For 14 crystals that contain titanium, the Poisson's ratio and elastic constant C13 given here were calculated with rigid-ion Morse, using LAMMPS 22 Jul 2025.

```
crystal       structure  Poisson's ratio  C13 (GPa)
ZrTiO4             R-3m            0.331     222.07
Mg4TiSiO8          P3m1            0.325      61.43
ZrTiO4            I-4m2            0.325     122.62
Ba2Zr2Ti3O12        R-3            0.322      89.44
TiO2           I4_1/amd            0.315     140.16
Ti2AlCuO6            R3            0.313      87.19
ZrTiCo2O6            R3            0.311      74.71
Mg2TiSiO6            R3            0.306      80.40
TiCo2SnO6            R3            0.305      73.88
Ti2MnZnO6            R3            0.299      71.69
Sr3ZrTiO7          I4mm            0.275      73.54
Ca2TiSiO6        P4/mmm            0.264     153.97
Nd2TiZnO6        P4/mmm            0.262      92.72
TiO2             rutile            0.257     144.83
```

Among these crystals, ZrTiO4 (R-3m) has the highest elastic constant C13, at 222.07 GPa, and Mg4TiSiO8 the lowest, at 61.43 GPa. In this table, the elastic constant C13 and the Poisson's ratio show no clear relation to each other.

Some of the crystals here exist only on paper, and calculations of this kind cannot show whether all of them can be made.